This table lists the longitudinal speed of sound, shear modulus and Debye temperature of 19 crystals that contain germanium. All values were calculated with SevenNet-0+D3(BJ) in SevenNet.

| crystal | structure | longitudinal speed of sound (km/s) | shear modulus (GPa) | elastic Debye temperature (K) |
|---|---|---|---|---|
| HfSiGe2O8 | C2/m | 7.50 | 121.62 | 655.65 |
| HfGeO4 | Cmmm | 6.74 | 107.63 | 550.28 |
| SiGeSn2O8 | Pmmm | 7.62 | 103.07 | 622.97 |
| Hf2SiGeO8 | Imm2 | 6.65 | 93.65 | 530.63 |
| Y4HfGe3O14 | R-3m | 7.05 | 91.52 | 558.16 |
| ZrHfGe2O8 | I-4 | 6.81 | 83.04 | 519.68 |
| HfGeO4 | Pc | 6.06 | 82.62 | 480.12 |
| ScTaGe2O8 | I-4m2 | 7.17 | 79.59 | 537.34 |
| Mg2GeSnO6 | R3 | 7.03 | 75.93 | 574.95 |
| Cd4Si3GeN8 | P1 | 6.71 | 73.69 | 502.95 |
| Li8GeO6 | R-3 | 7.90 | 62.57 | 742.51 |
| ZrHfTiGeO8 | I-4 | 6.48 | 54.60 | 434.57 |
| BaSr2MgGe2O8 | P-3m1 | 5.68 | 53.15 | 440.81 |
| Li8SiGeO8 | Amm2 | 7.35 | 48.12 | 650.18 |
| Li2SiGeO5 | Cc | 6.35 | 37.56 | 513.07 |
| Li2HgGeO4 | C222_1 | 4.14 | 21.83 | 280.32 |
| SrCa2Ga3Ge3H3 | R3 | 3.97 | 17.07 | 245.07 |
| Sr2CaGa3Ge3H3 | R3 | 3.73 | 16.07 | 229.96 |
| K2GePbO4 | C2 | 3.31 | 14.19 | 216.53 |

There is a trend here. As the Debye temperature goes up, the longitudinal speed of sound tends to go up too. Expect some exceptions. Here is a case that breaks the rule. HfGeO4 (Pc) has a Debye temperature of 480.12 K, ZrHfTiGeO8 one of 434.57 K. So the Debye temperature is higher for HfGeO4 (Pc). Its longitudinal speed of sound is 6.06 km/s, though, and that is lower than 6.48 km/s for ZrHfTiGeO8. In this table, 3 crystals contain strontium. Their mean Debye temperature is 305.28 K. The remaining crystals average 523.12 K. Which crystal has the highest Debye temperature? It is Li8GeO6, at 742.51 K. The lowest belongs to K2GePbO4, at 216.53 K. Some of these crystals exist only on paper. Calculations like these do not settle whether they can be made.